## Calculated minimum direct gaps for crystals of space group P-4m2 that contain sulfur

We calculated the minimum direct gaps of 12 crystals of space group P-4m2 that contain sulfur with HSE06 in VASP 6.6.1. The table gives the values. The geometries came from an earlier relaxation with PBEsol. The mean atomic mass was derived from the formula of each crystal rather than calculated.

```
crystal  mean atomic mass (u)  minimum direct gap (eV)
CdZnS2                  60.48                    2.639
Mg2SeS                  39.91                    3.851
ZrHfS4                  66.33                    1.681
Pb2SeS                 131.36                    1.413
ZnBeS2                  34.63                    4.173
MgHgS2                  72.25                    2.163
ZnHgS2                  82.52                    1.641
CdHgS2                  94.28                    1.275
Mg2TeS                  52.07                    2.610
Zn2SeS                  60.45                    2.853
HfTiS4                  59.10                    1.134
Cd2SeS                  83.96                    1.829
```

In this set, the minimum direct gap was largest for ZnBeS2, with 4.173 eV, and smallest for HfTiS4, with 1.134 eV. Across the table, the minimum direct gap was generally smaller for crystals whose mean atomic mass was higher. Comparing Cd2SeS with HfTiS4 went against the tendency: the mean atomic mass of Cd2SeS was higher (83.96 u against 59.10 u), yet its minimum direct gap was larger (1.829 eV against 1.134 eV).